Here we look at 7 crystals of space group P3m1 that contain carbon. For each of them the table gives the lattice parameter a, formation energy and band gap, calculated with PBE+D3(BJ) in SIESTA.

```
crystal  a (Å)  formation energy (eV/atom)  band gap (eV)
SiC      3.088                      -0.289            1.7
GeSiC2   3.165                       0.097            1.6
Al2CS    3.435                      -0.519            1.6
Ga2CS    3.490                      -0.122            1.2
SiSnC2   3.339                       0.444            1.0
SiPbC2   3.409                       0.910            0.2
In2CS    3.830                       0.200            0.0
```

The lattice parameter a ranges from 3.088 Å for SiC to 3.830 Å for In2CS. The lattice parameter a and the band gap tend to move in opposite directions: where the lattice parameter a is larger, the band gap is mostly smaller. We should not read too much into this tendency. For Al2CS the lattice parameter a is 3.435 Å and for SiSnC2 it is 3.339 Å, so Al2CS has the larger lattice parameter a. Its band gap, however, is larger, at 1.6 eV against 1.0 eV. The mean lattice parameter a is 3.585 Å for the 3 crystals that contain sulfur, and 3.250 Å for those that do not.